# Calculated mean nearest-neighbour distance and Poisson's ratio of crystals of three elements

The table covers 6 crystals of three elements. Its columns give the mean nearest-neighbour distance and Poisson's ratio, as calculated with r2SCAN in VASP 6.6.1.

\begin{tabular}{lrr}
\hline
crystal & mean nearest-neighbour distance (Å) & Poisson's ratio \\
\hline
GaTlTe2 (I4/mcm) & 2.8540 & 0.26 \\
Y3AlP4 (Pm-3m) & 2.7942 & 0.23 \\
Al4GaIr5 (P4/mmm) & 2.5973 & 0.32 \\
NbCoSi (half-Heusler) & 2.4228 & 0.26 \\
Al3P2N (I-4m2) & 2.1640 & 0.27 \\
TiSiO4 (Cmmm) & 1.8216 & 0.25 \\
\hline
\end{tabular}

These crystals show no clear trend in the mean nearest-neighbour distance with the Poisson's ratio. Among these crystals, the mean nearest-neighbour distance is largest for GaTlTe2 and smallest for TiSiO4. The values are 2.8540 Å and 1.8216 Å.